## Calculated density, mean nearest-neighbour distance, refractive index at 193 nm and onset of strong absorption for crystals of three elements

The table summarizes the density, mean nearest-neighbour distance, refractive index at 193 nm and onset of strong absorption computed for 12 crystals of three elements, using the PBEsol method as implemented in VASP.

```json
[
  {"crystal": "HfGeO3 (cubic perovskite)", "density (g/cm³)": 7.458, "mean nearest-neighbour distance (Å)": 2.1946, "refractive index at 193 nm": 1.363, "onset of absorption above 10 per μm (eV)": 2.541},
  {"crystal": "CaHF (P4/nmm)", "density (g/cm³)": 2.526, "mean nearest-neighbour distance (Å)": 2.3391, "refractive index at 193 nm": 1.500, "onset of absorption above 10 per μm (eV)": 4.090},
  {"crystal": "AgNbO3 (P4mm)", "density (g/cm³)": 6.673, "mean nearest-neighbour distance (Å)": 2.0640, "refractive index at 193 nm": 1.512, "onset of absorption above 10 per μm (eV)": 2.599},
  {"crystal": "Ge3Te2Se (I4/mmm)", "density (g/cm³)": 6.268, "mean nearest-neighbour distance (Å)": 2.8411, "refractive index at 193 nm": 1.669, "onset of absorption above 10 per μm (eV)": 0.552},
  {"crystal": "CaHF (P4_222)", "density (g/cm³)": 2.532, "mean nearest-neighbour distance (Å)": 2.3371, "refractive index at 193 nm": 1.803, "onset of absorption above 10 per μm (eV)": 3.661},
  {"crystal": "V2MoO8 (Cmm2)", "density (g/cm³)": 3.832, "mean nearest-neighbour distance (Å)": 1.7313, "refractive index at 193 nm": 1.808, "onset of absorption above 10 per μm (eV)": 2.329},
  {"crystal": "Ca4H7F (P-43m)", "density (g/cm³)": 1.991, "mean nearest-neighbour distance (Å)": 2.3262, "refractive index at 193 nm": 1.875, "onset of absorption above 10 per μm (eV)": 3.608},
  {"crystal": "Mg5CdO6 (P-6m2)", "density (g/cm³)": 3.809, "mean nearest-neighbour distance (Å)": 2.0630, "refractive index at 193 nm": 1.956, "onset of absorption above 10 per μm (eV)": 4.179},
  {"crystal": "Zn2SiO4 (I-42d)", "density (g/cm³)": 4.648, "mean nearest-neighbour distance (Å)": 1.7370, "refractive index at 193 nm": 2.090, "onset of absorption above 10 per μm (eV)": 4.365},
  {"crystal": "Ba3CdO4 (Amm2)", "density (g/cm³)": 6.244, "mean nearest-neighbour distance (Å)": 2.4508, "refractive index at 193 nm": 2.143, "onset of absorption above 10 per μm (eV)": 2.386},
  {"crystal": "GaIn3S6 (P1)", "density (g/cm³)": 4.062, "mean nearest-neighbour distance (Å)": 2.3439, "refractive index at 193 nm": 2.187, "onset of absorption above 10 per μm (eV)": 2.774},
  {"crystal": "LaSO (Cmce)", "density (g/cm³)": 5.491, "mean nearest-neighbour distance (Å)": 2.2797, "refractive index at 193 nm": 2.482, "onset of absorption above 10 per μm (eV)": 3.212}
]
```

For the crystals considered here, refractive index at 193 nm and onset of strong absorption vary largely independently of each other.